Band gaps of crystals that contain strontium

For 12 crystals that contain strontium we have calculated the band gaps with r2SCAN, using Quantum ESPRESSO, and the results are collected in the following table. The geometry of each crystal comes from an earlier relaxation with PBE, which is a different method from the one used here. One column stands apart: the mean atomic mass is fixed by the formula and is not a result of the calculations.

```
crystal     structure  band gap (eV)  mean atomic mass (u)
BaSrHf2O6      P4/mmm            3.9                  67.8
SrCuP        P6_3/mmc            0.0                  60.7
BaSrHfTiO6       Pmmm            2.8                  54.7
Sr2CaO3         P-3m1            3.9                  43.9
Sr2TiRuO6        I4/m            0.0                  42.0
SrF2             Pnma            7.8                  41.9
SrF2         fluorite            7.4                  41.9
BaSrTi2O6        P4mm            2.3                  41.7
Sr2TiNbO6      P4/mmm            0.0                  41.2
SrC2           I4/mmm            2.0                  37.2
SrTiO3         I4/mcm            2.4                  36.7
SrBPF10         P-62m            8.1                  24.6
```

If one sorts the table by band gap, the mean atomic mass shows no clear pattern along the list.